### Results for crystals that contain tin: densities of states near the Fermi level

We calculated densities of states near the Fermi level for 13 crystals that contain tin. The runs used rSCAN in VASP 6.6.1. Results are in the table. The input structures had already been relaxed using PBE. Note on the mass column: it is taken from the formula and was not calculated.

| crystal | structure | DOS within 0.2 eV of the Fermi level (states/eV per atom) | mean atomic mass (u) |
|---|---|---|---|
| InAu6Sn | P4/mmm | 0.312 | 176.92 |
| Ag5AuSn2 | Pmm2 | 0.284 | 121.72 |
| Ag3Sn | Pmmn | 0.264 | 110.58 |
| Ag5PdSn2 | Pmm2 | 0.284 | 110.40 |
| ZrSn2 | Fddd | 0.345 | 109.55 |
| Co3NiSn4 | R3 | 0.462 | 88.79 |
| ZnSnSe2 | P4/mmm | 0.383 | 85.51 |
| GeSnSe4 | Cmmm | 0.358 | 84.54 |
| Ni3SnPbS2 | R-3m | 0.499 | 80.87 |
| ZnFeNiSn | P4mm | 0.528 | 74.66 |
| Si2Ge2Sn | R3m | 0.028 | 64.03 |
| NbSn2SbO6 | P4/mmm | 0.218 | 54.81 |
| TiNbSn2O6 | P4/mmm | 0.274 | 47.42 |

ZnFeNiSn has the highest density of states near the Fermi level in the table, at 0.528 states/eV per atom. Si2Ge2Sn has the lowest, at 0.028 states/eV per atom. No clear link between the density of states near the Fermi level and the mean atomic mass appears in these results. For crystals that contain nickel (3 of them), the average density of states near the Fermi level is 0.496 states/eV per atom. For the others it is 0.275 states/eV per atom.